**Table of product of resistivity and mean free path and volume per atom for crystals of three elements**

The values in the following table are product of resistivity and mean free path and volume per atom for 10 crystals of three elements, all computed with PBE in VASP.

```
crystal,resistivity × mean free path (×10⁻¹⁶ Ω m²),volume per atom (Å³)
Ca3GeAs (Pm-3m),22.579,33.34
Ca3GeP (Pm-3m),21.304,31.30
LuCoC2 (Amm2),20.025,11.51
TiMoN (I-4m2),17.871,12.06
Y2CuAu (Heusler),15.210,22.36
YZn2Cu (Heusler),14.622,17.49
ScInPd2 (Heusler),10.108,17.88
VWC2 (P-6m2),8.492,11.49
CoNi2Cu2 (I4/mmm),7.330,11.33
VMo2N3 (R32),7.122,9.69
```

On the whole, the product of resistivity and mean free path rises with the volume per atom: where the volume per atom is larger, the product of resistivity and mean free path is mostly larger too. Compare ScInPd2 and LuCoC2: volume per atom 17.88 Å³ and 11.51 Å³, product of resistivity and mean free path 10.108 ×10⁻¹⁶ Ω m² and 20.025 ×10⁻¹⁶ Ω m². Here the crystal with the larger volume per atom has the smaller product of resistivity and mean free path, against the trend.